Results for crystals that contain silicon: transverse speed of sound and elastic constant C44

Calculations with r2SCAN in VASP have given us the transverse speed of sound and elastic constant C44 of 10 crystals that contain silicon, which are set out in the table below.

```
crystal	transverse speed of sound (km/s)	C44 (GPa)
SiSe2 (I-42d)	2.11	29
Si3Sb4 (P-43m)	2.37	31
CaSi2 (P4_332)	3.24	42
Ga2SiSe (I-42d)	2.94	48
SiSn (zinc blende)	3.04	52
SiGe (P6_3mc)	4.02	54
Mg4HfSiO8 (F-43m)	3.98	89
FeSi (CsCl type)	4.36	110
Si2GeC3 (P6_3mc)	6.68	161
SiSn2N4 (spinel)	4.88	184
```

On the whole, crystals with a higher elastic constant C44 also tend to have a higher transverse speed of sound, although the trend is not without exceptions. This tendency does not hold everywhere. Ga2SiSe has a higher elastic constant C44 than CaSi2 (48 GPa against 42 GPa), yet its transverse speed of sound of 2.94 km/s is lower than the 3.24 km/s of CaSi2. Of all the entries, Si2GeC3 shows the highest transverse speed of sound, namely 6.68 km/s, and SiSe2 the lowest, namely 2.11 km/s.